This entry collects 13 crystals that contain indium. For each one, the maximum zone-centre phonon frequency without LO shift, Young's modulus, bulk modulus and elastic constant C13 were calculated with PET-MAD-S 1.6, and the runs were done in UPET 0.3.1.

\begin{tabular}{lrrrrr}
\hline
crystal & structure & max. phonon at Γ, no LO shift (cm⁻¹) & Young's modulus (GPa) & bulk modulus (GPa) & C13 (GPa) \\
\hline
In5Sb4As & R3m & 210 & 56 & 45.8 & 26.70 \\
InAuSb2 & R3m & 166 & 22 & 51.7 & 46.64 \\
Sc2Al2InN5 & R-3m & 729 & 370 & 221.0 & 89.66 \\
Ca4InBi & P4mm & 213 & 42 & 28.8 & 21.12 \\
YAl3In2N6 & P3m1 & 728 & 313 & 210.9 & 80.80 \\
In5Sb3As2 & R3m & 215 & 56 & 47.5 & 29.09 \\
InCuSn & I4/mmm & 149 & 51 & 61.5 & 42.59 \\
Ga4InAs3P2 & R3m & 367 & 98 & 65.5 & 31.31 \\
AlIn2As2N & P3m1 & 691 & 89 & 75.3 & 44.70 \\
InCuAg2 & I-4m2 & 169 & 50 & 90.3 & 88.28 \\
In4CuAg & I422 & 175 & 39 & 60.4 & 48.14 \\
GaIn4P5 & R3m & 364 & 85 & 66.6 & 36.63 \\
In2CuAsS2 & I-4m2 & 303 & 69 & 64.3 & 52.24 \\
\hline
\end{tabular}

At 729 cm⁻¹, Sc2Al2InN5 tops the table in maximum zone-centre phonon frequency without LO shift, while InCuSn sits at the bottom with 149 cm⁻¹. As a rough rule in this set, the higher the Young's modulus, the higher the maximum zone-centre phonon frequency without LO shift, with some pairs breaking the pattern. Compare InCuSn with In4CuAg. The Young's modulus is 51 GPa for InCuSn and 39 GPa for In4CuAg, so InCuSn has the higher Young's modulus. Even so, its maximum zone-centre phonon frequency without LO shift is lower: 149 cm⁻¹ against 175 cm⁻¹. If you separate out the 3 crystals that contain aluminium, their mean maximum zone-centre phonon frequency without LO shift comes to 716 cm⁻¹. The remaining crystals have a mean of 233 cm⁻¹.